# Electron affinity, mean nearest-neighbour distance and band gap of films with (110) faces

Using GPAW with PBEsol, we obtained the electron affinity, mean nearest-neighbour distance and band gap of 11 films with (110) faces, listed in the table below.

```
crystal	crystal structure	film	electron affinity (eV)	mean nearest-neighbour distance (Å)	band gap (eV)
Y2Si2O7(110)	C2/m	10.7 Å	2.07	1.744	4.3
Li2S(110)	antifluorite	4.0 Å	1.79	2.378	3.4
NaI(110)	rock salt	9.0 Å	2.41	3.087	3.3
CsBrF(110)	I4/mmm	6.1 Å	2.87	2.569	2.7
ZrO2(110)	I4_1/amd	4.2 Å	2.58	1.960	2.7
SrO(110)	rock salt	9.1 Å	1.41	2.450	1.7
CdTe(110)	zinc blende	11.4 Å	3.93	2.767	1.3
ZnO(110)	zinc blende	8.1 Å	4.78	1.916	1.2
Pb5TeSe4(110)	C2/m	8.2 Å	3.77	2.837	0.9
Cs2NaFeF6(110)	Fm-3m	9.2 Å	4.83	2.185	0.9
CdGeP2(110)	I-42d	8.1 Å	4.51	2.355	0.8
```

The table shows a tendency for the band gap to drop as the electron affinity rises. An exception appears between NaI(110) (electron affinity 2.41 eV, band gap 3.3 eV) and SrO(110) (electron affinity 1.41 eV, band gap 1.7 eV). The electron affinity is larger for NaI(110), but its band gap is larger. Cs2NaFeF6(110) reaches the largest electron affinity in the table (4.83 eV), while SrO(110) has the smallest (1.41 eV).